Maximum zone-centre phonon frequency without LO shift and mean nearest-neighbour distance for a set of crystals of three elements

For 18 crystals of three elements I calculated the maximum zone-centre phonon frequency without LO shift and mean nearest-neighbour distance with PET-MAD-S 1.6, running the calculations in UPET. The table lists the results. The mean atomic mass is not a result of the calculations. It follows directly from each formula.

| crystal | max. phonon at Γ, no LO shift (cm⁻¹) | mean nearest-neighbour distance (Å) | mean atomic mass (u) |
|---|---|---|---|
| Al4GaN5 (I-4) | 727.6 | 1.8973 | 24.8 |
| TaVC2 (P-6) | 801.4 | 2.0874 | 64.0 |
| Si8Ge7C (C2) | 629.0 | 2.2395 | 46.6 |
| Hf4CN2 (I4/mmm) | 638.6 | 2.2439 | 107.7 |
| BaPbO3 (cubic perovskite) | 567.0 | 2.3263 | 78.5 |
| AlInP2 (P-4m2) | 406.9 | 2.4263 | 50.9 |
| Ti3VSi8 (Amm2) | 478.3 | 2.4627 | 34.9 |
| Ca3GeO (Pm-3m) | 342.9 | 2.5475 | 41.8 |
| HfTaSi2 (Pmmm) | 371.5 | 2.6308 | 103.9 |
| K2PtSi2 (P-3m1) | 663.8 | 2.6588 | 65.9 |
| CdPbAs2 (I-42d) | 200.2 | 2.6674 | 117.4 |
| Ta2GeSn (P3m1) | 227.4 | 2.6758 | 138.3 |
| HfAgGe (I4/mmm) | 217.6 | 2.7065 | 119.7 |
| Ga6Bi5Sb (Cm) | 201.3 | 2.7245 | 132.1 |
| ZrAlAu (Imma) | 403.4 | 2.7908 | 105.1 |
| SnBiF (P-6m2) | 115.8 | 2.8610 | 115.6 |
| HgPb3S4 (R-3m) | 238.6 | 2.9168 | 118.8 |
| CaLa2Se4 (I-42d) | 187.2 | 2.9932 | 90.5 |

Of all the crystals here, TaVC2 has the highest maximum zone-centre phonon frequency without LO shift (801.4 cm⁻¹) and SnBiF the lowest maximum zone-centre phonon frequency without LO shift (115.8 cm⁻¹). The mean nearest-neighbour distance and the maximum zone-centre phonon frequency without LO shift tend to run against each other: where the mean nearest-neighbour distance is larger, the maximum zone-centre phonon frequency without LO shift is mostly lower. This does not hold for K2PtSi2 and AlInP2: K2PtSi2 has the larger mean nearest-neighbour distance of the two, 2.6588 Å against 2.4263 Å, and still the higher maximum zone-centre phonon frequency without LO shift, 663.8 cm⁻¹ against 406.9 cm⁻¹. K2PtSi2 and Ta2GeSn show how far apart the maximum zone-centre phonon frequency without LO shift can be at nearly equal mean nearest-neighbour distance: 2.6588 Å and 2.6758 Å for the mean nearest-neighbour distance, 663.8 cm⁻¹ and 227.4 cm⁻¹ for the maximum zone-centre phonon frequency without LO shift. Averaged over the 3 crystals that contain carbon, the maximum zone-centre phonon frequency without LO shift is 689.7 cm⁻¹. For the rest it is 356.6 cm⁻¹.